I run r2SCAN+rVV10 calculations in the unnamed code for 8 films that contain carbon, and the table shows the resulting minimum direct gap and electron affinity.

\begin{tabular}{lrrrr}
\hline
crystal & crystal structure & film & minimum direct gap (eV) & electron affinity (eV) \\
\hline
SiC2(11-20) & P3m1 & 8.8 Å & 0.3 & 4.9 \\
WSiC2(11-20) & P3m1 & 7.7 Å & 0.3 & 4.7 \\
SiGe2Pb3C6(10-10) & P31m & 5.2 Å & 0.2 & 4.5 \\
Si3PbC4(11-20) & P3m1 & 6.5 Å & 0.6 & 4.0 \\
Si5C(100) & I-4m2 & 7.1 Å, H-capped & 0.3 & 3.9 \\
MgCN2(11-20) & P6\_3/mmc & 6.5 Å & 3.9 & 1.8 \\
KCSN(010) & Pbcm & 9.9 Å & 4.7 & 1.5 \\
K2PtC2(11-20) & P-3m1 & 10.4 Å & 0.7 & 1.5 \\
\hline
\end{tabular}

I see a tendency for the minimum direct gap to be smaller in crystals whose electron affinity is larger. Against this tendency, SiC2(11-20) has a larger electron affinity than SiGe2Pb3C6(10-10) (4.9 eV against 4.5 eV) and yet a larger minimum direct gap (0.3 eV against 0.2 eV). The mean electron affinity is 4.4 eV among the crystals that contain silicon (there are 5) and 1.6 eV among the others.